**Volume per atom and formation energy of crystals that contain barium, calculated values**

Using PBE+U in VASP, we calculated the volume per atom and formation energy of 15 crystals that contain barium, which the table below summarizes.

<table>
<tr><th>crystal</th><th>structure</th><th>volume per atom (Å³)</th><th>formation energy (eV/atom)</th></tr>
<tr><td>BaV4Cu3O12</td><td>R-3</td><td>10.56</td><td>-2.040</td></tr>
<tr><td>Ba3Li2V4O13</td><td>I4/mmm</td><td>11.72</td><td>-2.672</td></tr>
<tr><td>BaNaV2O6</td><td>P4/mmm</td><td>11.73</td><td>-2.538</td></tr>
<tr><td>BaY2Ni2O7</td><td>I4/mmm</td><td>12.29</td><td>-2.576</td></tr>
<tr><td>Ba2CaCr2O7</td><td>Cmcm</td><td>13.48</td><td>-2.639</td></tr>
<tr><td>BaMnNiF7</td><td>C2</td><td>13.71</td><td>-3.087</td></tr>
<tr><td>BaHoFe4O7</td><td>P2_1</td><td>14.33</td><td>-2.271</td></tr>
<tr><td>Ba2AlFeO5</td><td>Imma</td><td>14.60</td><td>-2.840</td></tr>
<tr><td>BaInFeF7</td><td>C2/c</td><td>15.03</td><td>-3.175</td></tr>
<tr><td>Ba2Al6FeO12</td><td>R-3</td><td>15.03</td><td>-2.911</td></tr>
<tr><td>Ba4Mg3NiF16</td><td>Cm</td><td>15.14</td><td>-3.847</td></tr>
<tr><td>BaMnIn4O8</td><td>Imm2</td><td>16.51</td><td>-1.959</td></tr>
<tr><td>Ba5NiSn3O12</td><td>P31m</td><td>16.91</td><td>-2.474</td></tr>
<tr><td>Ba2MnAs2O8</td><td>C2/m</td><td>18.36</td><td>-2.451</td></tr>
<tr><td>BaNa2V4O12</td><td>P4/mmm</td><td>19.79</td><td>-2.442</td></tr>
</table>

BaNa2V4O12 has the largest volume per atom in the table, and BaV4Cu3O12 has the smallest volume per atom. In this table, the volume per atom and the formation energy vary largely independently of each other. The volume per atom of Ba2Al6FeO12 (15.03 Å³) is close to that of Ba4Mg3NiF16 (15.14 Å³), whereas their formation energy differs clearly, -2.911 eV/atom compared with -3.847 eV/atom.